Below, 13 crystals that contain nitrogen are listed together with their densities, which were obtained from PET-MAD-S 1.6 calculations in UPET. Unlike the other columns, the mean atomic mass follows directly from the formula.

| crystal | mean atomic mass (u) | density (g/cm³) |
|---|---|---|
| ScGaInN3 (C2/c) | 45 | 6.8 |
| In4Sb3N (P-43m) | 105 | 6.0 |
| Zn3SbN (Pm-3m) | 66 | 7.2 |
| GaAl3N4 (Cc) | 26 | 4.0 |
| CaMg2N2 (P-3m1) | 23 | 2.9 |
| In2B2AsN3 (Cm) | 46 | 6.0 |
| Sc3AlInN5 (I4mm) | 35 | 5.2 |
| Si4GeSnN8 (R3m) | 30 | 5.3 |
| TaNb2N3 (P-62m) | 68 | 10.4 |
| Al5C3N (P6_3mc) | 21 | 3.0 |
| YScInN3 (C2/m) | 48 | 6.2 |
| ScBN2 (P3m1) | 21 | 3.4 |
| Sr2N (R-3m) | 63 | 3.6 |

The highest density in the table is found for TaNb2N3 (10.4 g/cm³), the lowest for CaMg2N2 (2.9 g/cm³). A tendency is seen for the mean atomic mass to rise with the density: a higher density mostly goes with a higher mean atomic mass. One exception is given by ScGaInN3, whose density (6.8 g/cm³) is higher than that of Sr2N (3.6 g/cm³) while its mean atomic mass (45 u) is lower than that of Sr2N (63 u). That Sr2N is less dense than ScGaInN3 despite its heavier atoms follows from the space they occupy. The volume per atom is 29.3 Å³ in Sr2N and 11.1 Å³ in ScGaInN3, and since density is mean atomic mass over volume per atom, the larger volume of Sr2N decides the comparison.